The table lists the band gap and density of 10 crystals that contain sulfur, as calculated with PBE in VASP.

| crystal | band gap (eV) | density (g/cm³) |
|---|---|---|
| Pt3Pb2TeS (R3m) | 0.000 | 11.5 |
| Ti2SeS (P-6m2) | 0.000 | 5.4 |
| Cd2Hg2SeS3 (Pmm2) | 0.000 | 6.1 |
| Hf2Te2SeS (C2/m) | 0.000 | 7.1 |
| HgPbSeS (P3m1) | 0.216 | 6.4 |
| MnCdS2 (R-3m) | 0.263 | 5.0 |
| Zr2SN2 (P6_3/mmc) | 0.613 | 5.5 |
| Zn4SnS5 (I-4m2) | 1.035 | 4.0 |
| Na2Bi2SO3 (Imm2) | 1.562 | 5.5 |
| ZnBe3TeSe2S (Cm) | 1.745 | 4.4 |

In general, the density is lower where the band gap is larger. HgPbSeS and Ti2SeS go against this. Although the band gap of HgPbSeS (0.216 eV) is larger than that of Ti2SeS (0.000 eV), a higher density is obtained for HgPbSeS: 6.4 g/cm³ against 5.4 g/cm³.

The density of Pt3Pb2TeS, 11.5 g/cm³, is the highest value in the table. At the other end, 4.0 g/cm³ is obtained for Zn4SnS5. The mean density is 7.7 g/cm³ for the 3 crystals that contain tellurium and 5.4 g/cm³ for all others.